## Calculated work function and surface energy of films with (001) faces

The table below lists the work function and surface energy of 9 films with (001) faces, all calculated at the r2SCAN level with the unnamed plane-wave code.

| crystal | crystal structure | film | work function (eV) | surface energy (J/m²) |
|---|---|---|---|---|
| Sr2VO4(001) | I4/mmm | 12.6 Å | 2.005 | 0.7 |
| YbS(001) | rock salt | 14.1 Å | 2.493 | 0.7 |
| NbB(001) | Cmcm | 7.9 Å | 3.395 | 3.3 |
| TiSi2(001) | Fddd | 8.5 Å | 3.612 | 2.0 |
| Si2C(001) | Fd-3m | 6.1 Å | 3.831 | 0.6 |
| Cu2AgSn(001) | Cmcm | 6.6 Å | 4.560 | 0.9 |
| Ni3Sn2(001) | Pnma | 4.1 Å | 4.596 | 1.2 |
| IrO2(001) | Pa-3 | 9.7 Å | 5.517 | 2.1 |
| CsSeO4(001) | I4_1/amd | 14.6 Å | 7.655 | 0.1 |

Knowing the work function of a crystal in this set would tell one little about its surface energy. No crystal in the table exceeds CsSeO4(001) in work function (7.655 eV), and none falls below Sr2VO4(001) (2.005 eV).